Using PET-OMAD-S as implemented in UPET, the defect formation energy, outward shift of the neighbours and maximum shift of a host atom of 11 carbon vacancies were calculated. The results are shown below.

<table>
<tr><th>crystal</th><th>crystal structure</th><th>defect</th><th>defect formation energy (eV)</th><th>mean outward shift of neighbours (Å)</th><th>max. shift of a host atom (Å)</th></tr>
<tr><td>HfTaAlC</td><td>P-3m1</td><td>C vacancy (next to 6 Ta), cell of 31 atoms</td><td>2.746</td><td>0.0</td><td>0.03</td></tr>
<tr><td>TaWC</td><td>P3m1</td><td>C vacancy, cell of 26 atoms</td><td>1.865</td><td>0.0</td><td>0.03</td></tr>
<tr><td>Nb3CN2</td><td>P-6m2</td><td>C vacancy, cell of 23 atoms</td><td>1.772</td><td>0.0</td><td>0.03</td></tr>
<tr><td>ZrHf5C6</td><td>C2/m</td><td>C vacancy (next to 4 Hf and 2 Zr), cell of 23 atoms</td><td>1.492</td><td>0.1</td><td>0.08</td></tr>
<tr><td>HfTaC2</td><td>P4/mmm</td><td>C vacancy (next to 4 Hf and 2 Ta), cell of 31 atoms</td><td>1.448</td><td>0.1</td><td>0.12</td></tr>
<tr><td>Zr2CS</td><td>P6_3/mmc</td><td>C vacancy, cell of 31 atoms</td><td>2.541</td><td>0.1</td><td>0.08</td></tr>
<tr><td>Mg3TeC</td><td>Pm-3m</td><td>C vacancy, cell of 34 atoms</td><td>0.655</td><td>0.1</td><td>0.09</td></tr>
<tr><td>TiTaC2</td><td>P4/mmm</td><td>C vacancy (next to 2 Ta and 4 Ti), cell of 31 atoms</td><td>0.866</td><td>0.1</td><td>0.10</td></tr>
<tr><td>SrHfB2C2</td><td>P-3m1</td><td>C vacancy, cell of 23 atoms</td><td>2.773</td><td>0.1</td><td>0.12</td></tr>
<tr><td>NbC</td><td>I4/mmm</td><td>C vacancy, +1.6% biaxial strain in the (001) plane, cell of 31 atoms</td><td>-1.297</td><td>0.1</td><td>0.14</td></tr>
<tr><td>TiBeTeC</td><td>R3m</td><td>C vacancy, cell of 27 atoms</td><td>-2.326</td><td>1.2</td><td>1.57</td></tr>
</table>

The maximum shift of a host atom and the outward shift of the neighbours tend to rise together: a larger maximum shift of a host atom usually comes with a larger outward shift of the neighbours.